# Calculated values of mean nearest-neighbour distance, density and formation energy across crystals that contain palladium

The table below lists the mean nearest-neighbour distance, density and formation energy of 16 crystals that contain palladium, calculated with PET-OMat-S in UPET 0.3.1.

```
crystal               mean nearest-neighbour distance (Å)  density (g/cm³)  formation energy (eV/atom)
Pd8Si3Ge (Pm)                                       2.442            9.462                      −0.650
NiPd (Pmmn)                                         2.547           10.385                       0.030
AlPd6BBi (P-6)                                      2.429           10.639                      −0.382
MnFe2Pd8Pt (Pmm2)                                   2.734           11.320                      −0.174
MgPd3 (I4/mmm)                                      2.789            9.122                      −0.491
PdSb4 (Ccce)                                        2.843            7.764                      −0.069
Ni2Pd2Ir4Si5Ge3 (Pm)                                2.419           10.323                      −0.507
Fe7Pd (Cmmm)                                        2.458            8.458                       0.036
CoPd (Imma)                                         2.650           10.291                       0.084
Pd7IrSi6Ge2 (Pm)                                    2.456            8.441                      −0.522
Cu2PdSn (F-43m)                                     2.706            9.584                      −0.171
Co3Ni3Pd (R3)                                       2.465            9.472                       0.029
Cu5Pd4Sn3 (P3m1)                                    2.696            9.848                      −0.246
PdMoS4 (Imma)                                       2.412            4.553                      −0.299
CrFePd2P2 (P-62m)                                   2.406            7.696                      −0.288
Fe3CoNiPd (P4mm)                                    2.488            8.778                       0.021
```

Sorting by density does not bring the mean nearest-neighbour distance into any recognisable order. MnFe2Pd8Pt tops the table for density with 11.320 g/cm³, while PdMoS4 comes last with 4.553 g/cm³.